Films that contain sulfur: surface energy and minimum direct gap

The table lists the surface energy and minimum direct gap of 9 films that contain sulfur. All values were calculated with PBEsol in GPAW.

| crystal | crystal structure | film | surface energy (J/m²) | minimum direct gap (eV) |
|---|---|---|---|---|
| NaS(11-20) | P6_3/mmc | 6.7 Å | 0.434 | 1.3 |
| Cd2TeS(11-20) | P3m1 | 6.5 Å | 0.265 | 1.8 |
| TaInSe2S2(001) | P2_1/c | 6.3 Å | 0.314 | 1.0 |
| BaSeS3(100) | P2_1/m | 5.4 Å | 0.269 | 1.5 |
| HgS(110) | zinc blende | 8.4 Å | 0.239 | 0.7 |
| BaAg2S2(11-20) | P-3m1 | 6.5 Å | 0.483 | 1.1 |
| Zn2HgSeS2(100) | Imm2 | 5.9 Å | 0.401 | 1.6 |
| Pb4TeSe2S(100) | I4/mmm | 9.2 Å | 0.329 | 0.4 |
| MgS(110) | rock salt | 11.0 Å | 1.012 | 1.8 |

Knowing the minimum direct gap of a crystal in this table does not help predict its surface energy. Of all crystals listed, MgS(110) has the highest surface energy (1.012 J/m²). HgS(110) has the lowest surface energy (0.239 J/m²).